Here we collect calculated bulk modulus and density for 7 crystals of space group P-43m. The calculations used vdW-DF-cx and were run in SIESTA.

```
crystal   bulk modulus (GPa)  density (g/cm³)
InB3Sb4                77.89             5.90
Ga4AsN3               118.83             5.75
InB3N4                267.98             5.20
Zn4Te3Se               56.16             5.42
Ga4SbN3               107.13             5.91
Cd4Te3Se               46.95             5.79
Zn4TeSe3               59.21             5.24
```

Of all the crystals listed, Ga4SbN3 has the highest density, at 5.91 g/cm³. The lowest value belongs to InB3N4, at 5.20 g/cm³. The bulk modulus and the density do not appear to be related in any clear way for these crystals.